Below are the maximum zone-centre phonon frequency without LO shift, minimum optical phonon frequency and volume per atom of 13 crystals of three elements. These were computed, not measured. We used SevenNet-0 as run in SevenNet. The mean atomic mass came from the formula alone, not from the calculations.

\begin{tabular}{lrrrrr}
\hline
crystal & structure & max. phonon at Γ, no LO shift (cm⁻¹) & min. optical phonon at Γ (cm⁻¹) & mean atomic mass (u) & volume per atom (Å³) \\
\hline
PtWGe & P-62m & 247 & -116.26 & 150.5 & 15.679 \\
Sc2GeTe4 & I-4m2 & 175 & 17.02 & 96.1 & 29.634 \\
InCu4Au & F-43m & 295 & 46.75 & 94.3 & 14.407 \\
Si3GeSn6 & Cm & 403 & 39.20 & 86.9 & 29.580 \\
AgSnN & P6\_3mc & 507 & -41.77 & 80.2 & 17.036 \\
Al2CoPt & Heusler & 246 & 65.42 & 77.0 & 13.034 \\
Zn5Te2S3 & C2 & 246 & 62.22 & 67.8 & 23.706 \\
LaTaO4 & P-4m2 & 662 & -156.84 & 64.0 & 12.452 \\
SrPbF4 & R-3m & 288 & 65.30 & 61.8 & 17.334 \\
Si5Ge6Sn & Pmm2 & 335 & 52.39 & 57.9 & 22.899 \\
BSbO4 & P3\_121 & 936 & 49.88 & 32.8 & 12.206 \\
MgCuO2 & Pm & 540 & 35.30 & 30.0 & 12.576 \\
B2PN & R3m & 936 & 264.77 & 16.7 & 8.737 \\
\hline
\end{tabular}

We saw a tendency in the table. Where the volume per atom was larger, the maximum zone-centre phonon frequency without LO shift was mostly lower. Compare Si3GeSn6 with Al2CoPt. The volume per atom of Si3GeSn6 was 29.580 Å³, that of Al2CoPt was 13.034 Å³. The maximum zone-centre phonon frequency without LO shift came to 403 cm⁻¹ and 246 cm⁻¹. So the maximum zone-centre phonon frequency without LO shift of Si3GeSn6 was higher, against the tendency.

The same happened with Si5Ge6Sn and PtWGe. Si5Ge6Sn had a larger volume per atom (22.899 Å³ for Si5Ge6Sn, 15.679 Å³ for PtWGe). But its maximum zone-centre phonon frequency without LO shift was higher, at 335 cm⁻¹ compared with 247 cm⁻¹. The volume per atom was largest for Sc2GeTe4 (29.634 Å³) and smallest for B2PN (8.737 Å³). The mean volume per atom was 24.448 Å³ for the 4 crystals that contain germanium. It was 14.610 Å³ for all other crystals.

In the table, a negative frequency stood for an imaginary one. An imaginary frequency meant that the structure was not stable in this form.